**Work function, layer spacing and energy above the bulk computed for a set of sheets that contain titanium**

The table below lists the work function, layer spacing and energy above the bulk of 8 sheets that contain titanium, all calculated with LDA in SIESTA.

| crystal | form | work function (eV) | layer spacing (Å) | energy above the bulk (J/m²) |
|---|---|---|---|---|
| TiSnSe3S | 3 layers | 5.94 | 5.876 | 0.267 |
| TiSnSe4 | 4 layers | 5.98 | 5.843 | 0.281 |
| ZrTiTe4 | 2 layers | 5.11 | 6.486 | 0.430 |
| TiS2 | 3 layers | 5.91 | 5.473 | 0.412 |
| TiBrO | 2 layers | 4.81 | 7.719 | 0.333 |
| TiSnSe2S2 | 2 layers | 6.04 | 5.777 | 0.339 |
| HfTiTe2Se2 | 2 layers | 5.19 | 6.301 | 0.357 |
| TiSe2 | 3 layers | 5.62 | 5.865 | 0.411 |

The layer spacing and the work function mostly move in opposite directions here, with a few crystals out of step. An exception to watch for is TiSnSe4. Its layer spacing of 5.843 Å is above the 5.473 Å of TiS2, and still its work function (5.98 eV) is larger than that of TiS2 (5.91 eV).